# Log entry: outward shift of the neighbours, density of states near the Fermi level and defect formation energy of point defects in crystals that contain silicon

The table holds 10 point defects in crystals that contain silicon with their outward shift of the neighbours, density of states near the Fermi level and defect formation energy, all calculated with PBEsol using VASP.

| crystal | crystal structure | defect | mean outward shift of neighbours (Å) | DOS within 0.4 eV of the Fermi level (states/eV per atom) | defect formation energy (eV) |
|---|---|---|---|---|---|
| WMoSi4 | Cmme | Mo-on-W antisite, cell of 36 atoms | 0.00 | 0.118 | -0.5 |
| MgIr2Si | Heusler | Mg-on-Si antisite, cell of 32 atoms | 0.08 | 0.152 | -0.5 |
| Hf2MoSiC4 | P3m1 | Si-on-Mo antisite, cell of 32 atoms | -0.09 | 0.287 | 0.0 |
| Si4GeSn3 | R3m | Sn-on-Si antisite (site 4 of 4), cell of 32 atoms | 0.14 | 0.073 | 0.2 |
| SiGe3Sn2 | P3m1 | Sn-on-Si antisite, cell of 24 atoms | 0.15 | 0.084 | 0.2 |
| PdPtSi2 | P2_1/m | Si vacancy (site 1 of 2), cell of 31 atoms | -0.01 | 0.231 | 1.1 |
| PdSi | Pnma | Si-on-Pd antisite, cell of 32 atoms | 0.01 | 0.317 | 1.6 |
| CoNiSi4 | R-3m | Ni vacancy, cell of 23 atoms | -0.06 | 0.262 | 2.8 |
| FePtSi4 | R-3m | Pt vacancy, cell of 23 atoms | -0.04 | 0.440 | 3.5 |
| Ti5Si3 | P6_3/mcm | Si vacancy, cell of 31 atoms | -0.01 | 0.823 | 4.2 |

The outward shift of the neighbours of the Sn-on-Si antisite in SiGe3Sn2, 0.15 Å, is the largest outward shift of the neighbours here, while that of the Si-on-Mo antisite in Hf2MoSiC4, -0.09 Å, is the smallest outward shift of the neighbours. I see a tendency for the density of states near the Fermi level to be lower where the outward shift of the neighbours is larger. Compare the Si vacancy in Ti5Si3 and the Si-on-Mo antisite in Hf2MoSiC4. The outward shift of the neighbours of the Si vacancy in Ti5Si3 is larger (-0.01 Å against -0.09 Å), and still its density of states near the Fermi level is higher (0.823 states/eV per atom against 0.287 states/eV per atom).

For the record: neutral defects only, and energies relative to the pure elements for any atoms exchanged.